Calculated maximum atomic spin moment and volume per atom for crystals of space group I4_1/amd

The table below lists the maximum atomic spin moment and volume per atom of 8 crystals of space group I4_1/amd, calculated with PBE+U in VASP. The column of mean atomic masses is derived from the formulas and is independent of the calculations.

```
crystal    mean atomic mass (u)  max. spin moment of an atom (μB)  volume per atom (Å³)
Cr2Hg2OF6                 57.74                               3.3                  14.6
EuCo9Sn2                  76.65                               6.7                  14.4
EuCo9Ge2                  68.97                               6.7                  13.0
V2CoO4                    32.12                               2.7                  11.2
GdNi9Si2                  61.80                               6.9                  12.3
GdPbBi                   191.14                               7.0                  30.2
EuCo9Si2                  61.54                               6.7                  12.4
Lu2Cr2O7                  51.45                               2.1                  11.1
```

On the whole, the maximum atomic spin moment follows the mean atomic mass. Where the mean atomic mass is higher, the maximum atomic spin moment is usually larger too. Among the crystals that break the pattern are EuCo9Sn2 and GdNi9Si2, where a higher mean atomic mass for EuCo9Sn2 (76.65 u against 61.80 u) goes with a smaller maximum atomic spin moment (6.7 μB against 6.9 μB). The largest maximum atomic spin moment in the set belongs to GdPbBi (7.0 μB), and the smallest belongs to Lu2Cr2O7 (2.1 μB). The 3 crystals that contain oxygen have a mean maximum atomic spin moment of 2.7 μB, while the remaining ones average 6.8 μB.